# Reading a table of surface energy and band gap for films that contain oxygen

We calculated the surface energy and band gap of 8 films that contain oxygen with PBE, running the calculations in VASP 6.6.1. The table gathers the results.

| crystal | crystal structure | film | surface energy (J/m²) | band gap (eV) |
|---|---|---|---|---|
| HfO2(100) | P4_2/nmc | 19.7 Å | 1.09 | 3.8 |
| La2MgTiO6(010) | P2_1/c | 8.5 Å | 1.00 | 3.0 |
| ZrTiO4(010) | P2_12_12 | 10.3 Å | 0.97 | 2.9 |
| MgZn2O3(010) | Imm2 | 14.7 Å | 0.91 | 1.6 |
| MgZn3Cd2O6(100) | C2 | 5.1 Å | 0.83 | 1.3 |
| Zn3CdO4(11-20) | P3m1 | 6.7 Å | 0.70 | 1.1 |
| CeO2(111) | fluorite | 9.5 Å | 0.67 | 1.8 |
| MnO(001) | rock salt | 11.1 Å | 0.51 | 0.0 |

Scanning the band gap column, you will find the largest value for HfO2(100), at 3.8 eV, and the smallest for MnO(001), at 0.0 eV. As a rough rule, crystals with a larger band gap also tend to have a higher surface energy. The trend breaks for CeO2(111) and MgZn3Cd2O6(100): CeO2(111) has a larger band gap (1.8 eV, against 1.3 eV for MgZn3Cd2O6(100)), but the surface energy of CeO2(111) is lower, at 0.67 J/m² against 0.83 J/m².